This table contains lattice parameter c and density of states near the Fermi level of 7 crystals of space group R3 that contain sulfur, computed at the rev-vdW-DF2 level with VASP.

```
crystal        c (Å)  DOS within 0.2 eV of the Fermi level (states/eV per atom)
Ni2Sb2Se3S3  19.5411                                                       0.59
Ni2Bi2Se3S3  19.0531                                                       0.65
VP2S6        18.5029                                                       0.54
VSb2S6       18.4146                                                       0.39
Co2P2Se3S3   18.1601                                                       0.21
TiTaSnS6     17.0741                                                       0.21
VS6N2        16.8946                                                       0.43
```

In general, the lattice parameter c is larger where the density of states near the Fermi level is higher. Not all crystals follow this pattern. For VS6N2, the density of states near the Fermi level is 0.43 states/eV per atom and thus higher than the 0.21 states/eV per atom of Co2P2Se3S3, while the lattice parameter c of VS6N2 (16.8946 Å) is smaller than that of Co2P2Se3S3 (18.1601 Å).